The table below lists the defect formation energy, outward shift of the neighbours and maximum shift of a host atom of 12 point defects in crystals that contain aluminium, all calculated with PBEsol in VASP 6.6.1.

```
crystal,crystal structure,defect,defect formation energy (eV),mean outward shift of neighbours (Å),max. shift of a host atom (Å)
ScAlInN3,P3m1,"Sc vacancy, cell of 23 atoms",8.912,0.10,0.13
ZnAl6Pd,Pmmm,"Pd-on-Al antisite (site 3 of 3), cell of 32 atoms",-1.166,-0.03,0.06
Al2Ni,P-3m1,"Al vacancy, cell of 26 atoms",1.356,0.02,0.06
Al3InSb4,Amm2,"Sb-on-Al antisite (site 2 of 2), cell of 32 atoms",1.529,0.26,0.28
Al5Ni2,C2/m,"Al-on-Ni antisite, cell of 28 atoms",2.129,0.03,0.33
MgAl2C2,P-3m1,"Al vacancy, cell of 29 atoms",4.863,0.13,0.23
AlGa3As2N2,Cmm2,"Ga vacancy (site 2 of 2), cell of 31 atoms",1.198,0.34,0.60
AlGaIn2N4,P3m1,"Al-on-Ga antisite (site 1 of 2), cell of 48 atoms",-1.642,-0.05,0.05
Al6PN5,P3m1,"Al vacancy (site 1 of 6), cell of 35 atoms",5.909,0.39,0.55
AlInBiAs,Pmm2,"Bi-on-Al antisite, cell of 32 atoms",1.108,0.30,0.44
AlP,Pa-3,"Al vacancy, cell of 31 atoms",3.547,0.04,0.51
ScAl2GaN4,P3m1,"Al-on-Ga antisite, cell of 32 atoms",-1.757,-0.05,0.05
```

There is a tendency for a larger outward shift of the neighbours to go with a larger maximum shift of a host atom. It is a tendency, not a strict rule. Compare the Sb-on-Al antisite in Al3InSb4 with the Al vacancy in AlP: the outward shift of the neighbours is 0.26 Å for the Sb-on-Al antisite in Al3InSb4 and 0.04 Å for the Al vacancy in AlP, so the Sb-on-Al antisite in Al3InSb4 has the larger outward shift of the neighbours. Even so, its maximum shift of a host atom of 0.28 Å is smaller than the 0.51 Å of the Al vacancy in AlP. These are neutral defects, with energies given for exchange of atoms with the pure elements.